# Calculated density, minimum direct gap and volume per atom of crystals of space group R-3m

The table lists the density, minimum direct gap and volume per atom of 19 crystals of space group R-3m. All values were calculated with PBE+D3(BJ) in CP2K.

| crystal | density (g/cm³) | minimum direct gap (eV) | volume per atom (Å³) |
|---|---|---|---|
| NaLiCl2 | 2.208 | 5.63 | 18.959 |
| NaLaO2 | 5.025 | 4.37 | 16.019 |
| Sr2SO | 4.270 | 2.82 | 21.708 |
| MgZnO2 | 5.184 | 2.76 | 9.744 |
| RbLuSe2 | 6.002 | 2.60 | 28.938 |
| NaAgCl2 | 3.891 | 2.59 | 21.528 |
| NaIF2 | 3.534 | 2.50 | 22.072 |
| NaInCl4 | 3.224 | 2.22 | 24.003 |
| Al4C3 | 3.032 | 2.07 | 11.264 |
| Sr2BrN | 4.608 | 1.93 | 24.247 |
| Sr2NCl | 4.087 | 1.89 | 22.823 |
| Ca2PI | 3.467 | 1.82 | 28.505 |
| RbBiO2 | 7.144 | 1.57 | 18.971 |
| NaBiS2 | 5.216 | 1.56 | 23.564 |
| LiBiO2 | 7.617 | 1.34 | 13.511 |
| MgS2 | 2.374 | 1.06 | 20.616 |
| NaSbTe2 | 5.379 | 0.99 | 30.865 |
| AlP | 2.310 | 0.72 | 20.831 |
| CsAuF2 | 7.506 | 0.41 | 20.346 |

The highest density in the table belongs to LiBiO2, with 7.617 g/cm³. The lowest belongs to NaLiCl2, with 2.208 g/cm³. A crystal's density gives no clear hint of its minimum direct gap in this set. Taken together, the 3 crystals that contain bismuth average 6.659 g/cm³ in density. The remaining crystals average 4.131 g/cm³.